The table gives the mean nearest-neighbour distance and band gap of 10 crystals that contain oxygen, all of which I computed at the PBEsol level using GPAW.

| crystal | structure | mean nearest-neighbour distance (Å) | band gap (eV) |
|---|---|---|---|
| YH3O3 | P6_3 | 1.1763 | 4.030 |
| Mg2ZrGeO6 | Pmm2 | 1.9022 | 2.412 |
| Sr2HfMnO6 | I4/m | 2.0586 | 1.361 |
| YTiAl2O6 | P4/mmm | 1.9627 | 0.000 |
| Cu7AgO4 | R-3m | 1.8571 | 0.392 |
| ZrO2 | rutile | 2.0931 | 3.592 |
| Co3Pd2PtO6 | C2/m | 1.9147 | 0.000 |
| CaCd3O4 | Pm-3m | 2.3523 | 0.000 |
| HfCu2WO6 | R-3 | 1.9596 | 0.535 |
| BaCaHf2O6 | P4/mmm | 2.2311 | 3.540 |

The mean nearest-neighbour distance does not follow the band gap in any clear way here.